## Minimum direct gaps of crystals that contain sodium

This page collects 13 crystals that contain sodium together with their minimum direct gaps, which we calculated with WC using FLEUR MaX-R8.1. Before these calculations, all structures were relaxed with PBEsol. Note on the columns: the mean atomic mass follows from the formula alone and does not depend on the calculations.

```
crystal,mean atomic mass (u),minimum direct gap (eV)
Cs2NaInF6 (Fm-3m),51.8,5.57
Na6LiAgS4 (C2/m),31.7,2.55
NaZr2BiO6 (P4/mmm),51.0,2.39
Na4SrSe2I2 (P4/mmm),65.7,2.10
NaLaTi2O6 (I-42m),35.4,2.10
Na2TaNbO6 (P4/mmm),41.6,2.04
Na2PtCl6 (Fm-3m),50.4,1.56
CsNaPb2I6 (P4/mmm),133.2,1.21
Na2O (rutile),20.7,1.08
NaLiS2 (P6_3/mmc),23.5,0.85
Na2O (Pn-3m),20.7,0.70
NaCu3S2 (C2/m),46.3,0.36
NaLiHgTe2 (P-4m2),97.1,0.32
```

In this table the mean atomic mass and the minimum direct gap show no clear relation to each other. Cs2NaInF6 shows the largest minimum direct gap in this set, 5.57 eV, and NaLiHgTe2 the smallest, 0.32 eV.